Calculated values of the density, transverse speed of sound and Poisson's ratio are reported for 11 crystals of space group R-3m that contain oxygen. All calculations were performed with SevenNet 0.13.0 at the SevenNet-0 level.

| crystal | density (g/cm³) | transverse speed of sound (km/s) | Poisson's ratio |
|---|---|---|---|
| Cs2Sc2SO3 | 3.3 | 1.7 | 0.4048 |
| Ba2Pt3O8 | 7.9 | 1.6 | 0.3999 |
| Sr2Pt3O8 | 7.7 | 2.2 | 0.3609 |
| CuScO2 | 4.5 | 3.1 | 0.3521 |
| Rb2PbSeSO6 | 4.6 | 1.4 | 0.3425 |
| GdSiO | 6.3 | 2.1 | 0.3295 |
| Zr3HfO8 | 7.1 | 3.7 | 0.3158 |
| Hf4C3O | 12.9 | 2.9 | 0.2939 |
| Mg4ZnO5 | 4.1 | 4.4 | 0.2609 |
| Ca3Ta4SnO14 | 6.6 | 3.6 | 0.2604 |
| RbKSn2O3 | 4.2 | 1.8 | 0.2174 |

- The densities range from 3.3 g/cm³ for Cs2Sc2SO3 to 12.9 g/cm³ for Hf4C3O.
- Within this table, the density shows no systematic dependence on the Poisson's ratio.
- Cs2Sc2SO3 and Ba2Pt3O8 have nearly the same Poisson's ratio (0.4048 and 0.3999) but clearly different densities (3.3 g/cm³ and 7.9 g/cm³).

No conclusion on whether each of these crystals can be made is drawn from these calculations. Some of them exist only as models.